### Table of minimum direct gaps: crystals that contain tin

Calculated with G0W0@PBEsol in VASP, the minimum direct gaps of 9 crystals that contain tin are collected in the table below. Before these calculations, all structures had been relaxed with LDA. No calculation enters the mean atomic mass, which the formula alone fixes.

```
crystal                minimum direct gap (eV)  mean atomic mass (u)
MgSnO3 (R-3)                              5.07                 38.20
Si2Ge3Sn (Imm2)                           0.97                 65.46
SnPbO3 (Amm2)                             3.98                 74.78
Sr2TiSnO6 (P4mm)                          5.35                 43.78
Hf3SnO8 (P-4m2)                           4.32                 65.18
MgZnSn2O6 (R3)                            4.18                 42.31
GeSnO3 (Amm2)                             4.22                 47.87
HfPtSn (half-Heusler)                     2.47                164.09
HfPdSn (half-Heusler)                     1.84                134.54
```

In most pairs, the crystal with the higher mean atomic mass has the smaller minimum direct gap. The tendency fails for Hf3SnO8 and MgZnSn2O6. Although Hf3SnO8 has the higher mean atomic mass, 65.18 u against 42.31 u, its minimum direct gap of 4.32 eV is larger than the 4.18 eV of MgZnSn2O6. Likewise, the mean atomic mass of HfPtSn is higher than that of Si2Ge3Sn, 164.09 u against 65.46 u, yet the minimum direct gap of HfPtSn is larger, 2.47 eV against 0.97 eV. For Si2Ge3Sn, the mean atomic mass is 65.46 u and the minimum direct gap 0.97 eV. For Hf3SnO8, these are 65.18 u and 4.32 eV, close in the first but not in the second.